The following 17 films that contain copper are shown with mean nearest-neighbour distance and surface energy. The calculations used r2SCAN and were run in the unnamed code.

| crystal | crystal structure | film | mean nearest-neighbour distance (Å) | surface energy (J/m²) |
|---|---|---|---|---|
| GaCuO2(10-10) | R-3m | 5.1 Å | 1.8075 | 1.5 |
| AlCu3Pt4(100) | I4/mmm | 3.9 Å | 2.5386 | 2.0 |
| Cu2GeTe3(010) | Imm2 | 18.8 Å | 2.5403 | 0.3 |
| ThCu2Si2(100) | I4/mmm | 4.1 Å | 2.4834 | 1.7 |
| CoCuSn2(10-10) | P-3m1 | 10.3 Å | 2.5344 | 1.2 |
| ScGaCu2O4(11-20) | P-3m1 | 7.7 Å | 1.8696 | 1.1 |
| Ni2Cu5(100) | C2/m | 4.1 Å | 2.4046 | 2.0 |
| Cu3SbSe4(100) | I-42m | 5.6 Å | 2.4049 | 0.6 |
| Ni2Cu7(10-10) | P-31m | 11.2 Å | 2.4444 | 2.1 |
| CuP2(110) | P2_1/c | 10.6 Å | 2.2244 | 0.8 |
| Al2Cu2Pt(001) | C2/m | 13.4 Å | 2.4865 | 1.6 |
| Al5Ni2Cu3(010) | Cm | 8.0 Å | 2.4202 | 1.7 |
| Cu2Ag3(101) | P4/nmm | 5.6 Å | 2.6251 | 1.2 |
| AlCu(11-20) | R-3m | 5.5 Å | 2.4765 | 1.3 |
| SrCu2SiS4(100) | I-42m | 9.2 Å | 2.2795 | 0.4 |
| CuAsS(100) | Pnma | 16.9 Å | 2.2553 | 0.5 |
| Cu3SbTe4(100) | I-42m | 15.1 Å | 2.5637 | 0.5 |

The mean nearest-neighbour distance does not follow the surface energy in any clear way. The mean nearest-neighbour distance ranges from 1.8075 Å for GaCuO2(10-10) to 2.6251 Å for Cu2Ag3(101).